### Calculated formation energies for crystals that contain zinc

The table lists formation energies for 10 crystals that contain zinc, calculated with PBE in Quantum ESPRESSO. Mean atomic mass is not a calculated result. It follows from the formula.

```
crystal,structure,mean atomic mass (u),formation energy (eV/atom)
Li2TiZnO4,P-6m2,23.9,-2.1785
Mg3ZnO4,P-3m1,25.3,-2.3306
ZnSO4,F-43m,26.9,-1.3330
ZnSi2SnO7,C2,32.0,-2.1549
K2Zn3P2Cl2,Ima2,45.2,-0.8025
ZnAl,CsCl type,46.2,0.1302
ZnS,R3m,48.7,-0.8298
CaZnCd2O4,Pm,49.3,-1.5412
BaZnPdAs2,C2/m,91.8,-0.6660
ZnHg4S5,I-4m2,102.8,-0.2535
```

The highest formation energy belongs to ZnAl (0.1302 eV/atom), the lowest formation energy to Mg3ZnO4 (−2.3306 eV/atom). On the whole, mean atomic mass follows formation energy: the higher the formation energy, the higher the mean atomic mass, with exceptions. One exception: the formation energy of K2Zn3P2Cl2 is higher than that of CaZnCd2O4, −0.8025 eV/atom against −1.5412 eV/atom, yet its mean atomic mass, 45.2 u, is lower than 49.3 u. The same holds for ZnAl and BaZnPdAs2, with 0.1302 eV/atom and −0.6660 eV/atom for formation energy, and 46.2 u and 91.8 u for mean atomic mass. So ZnAl combines the higher formation energy with the lower mean atomic mass. Crystals that contain oxygen (5 of them) average −1.9076 eV/atom in formation energy. The others average −0.4843 eV/atom.